The table holds calculated formation energy and band gap. It covers 9 crystals of space group Pmmm that contain oxygen. The method is LDA, and the program is GPAW. The column of mean atomic mass comes from the chemical formula alone.

| crystal | mean atomic mass (u) | formation energy (eV/atom) | band gap (eV) |
|---|---|---|---|
| TiSi3O8 | 21.7 | -3.082 | 1.1 |
| Si3GeO8 | 23.7 | -2.781 | 4.0 |
| Si3SnO8 | 27.6 | -2.653 | 3.4 |
| MgCoO2 | 28.8 | -1.894 | 0.0 |
| Na3InO2 | 36.0 | -1.084 | 0.0 |
| SiGeSn6O16 | 44.5 | -2.111 | 1.3 |
| BaSrTiSnO6 | 48.8 | -3.038 | 2.9 |
| TiMn2AuO4 | 52.3 | -1.417 | 0.0 |
| VMn2AuO4 | 52.7 | -1.137 | 0.0 |

The 4 crystals that contain silicon have a mean band gap of 2.5 eV. The others have a mean of 0.6 eV. Where the band gap is larger, the formation energy is usually lower. Si3SnO8 and TiSi3O8 are one exception to this. The band gap of Si3SnO8 is larger (3.4 eV against 1.1 eV). Its formation energy is higher (-2.653 eV/atom against -3.082 eV/atom).